## Mean nearest-neighbour distance and density across a set of crystals of space group P-3m1

In the following table, 18 crystals of space group P-3m1 are compared by their mean nearest-neighbour distance and density. These values come from calculations with PET-OMat-S in UPET. The mean atomic mass does not come from the calculations, since it is fixed by the chemical formula.

| crystal | mean nearest-neighbour distance (Å) | density (g/cm³) | mean atomic mass (u) |
|---|---|---|---|
| BaSrIn4As4 | 2.859 | 5.390 | 98.39 |
| Ta2W | 2.803 | 17.294 | 181.91 |
| CuAuPd2Sn2 | 2.753 | 11.161 | 118.46 |
| Sr2H3I | 2.668 | 4.207 | 50.86 |
| In3Ni2 | 2.642 | 8.436 | 92.37 |
| NbAl2Ru3 | 2.628 | 8.629 | 75.01 |
| MgAl2Ge2 | 2.616 | 3.675 | 44.71 |
| Al3NiRu2 | 2.542 | 7.275 | 56.96 |
| Co2Ru | 2.509 | 10.024 | 72.98 |
| Mn2Fe | 2.503 | 8.231 | 55.24 |
| SiGe2 | 2.437 | 4.249 | 57.78 |
| Ce2O3 | 2.386 | 7.057 | 65.65 |
| Ta3SiB2 | 2.327 | 11.928 | 98.76 |
| Ga2PN | 2.316 | 5.641 | 46.11 |
| YGaN2 | 2.293 | 6.311 | 46.66 |
| Ti2WN3 | 2.128 | 9.069 | 53.60 |
| ScTiAl2O6 | 1.923 | 3.890 | 24.28 |
| BaZrP2O8 | 1.707 | 3.703 | 34.87 |

BaSrIn4As4 has the largest mean nearest-neighbour distance in the table (2.859 Å), while the smallest mean nearest-neighbour distance belongs to BaZrP2O8 (1.707 Å). When the crystals are compared, those with a higher mean atomic mass usually also show a larger mean nearest-neighbour distance, though there may be exceptions. Ta3SiB2 and Sr2H3I go against this tendency. Ta3SiB2 has the higher mean atomic mass of the two (98.76 u against 50.86 u), but its mean nearest-neighbour distance (2.327 Å) is smaller than that of Sr2H3I (2.668 Å).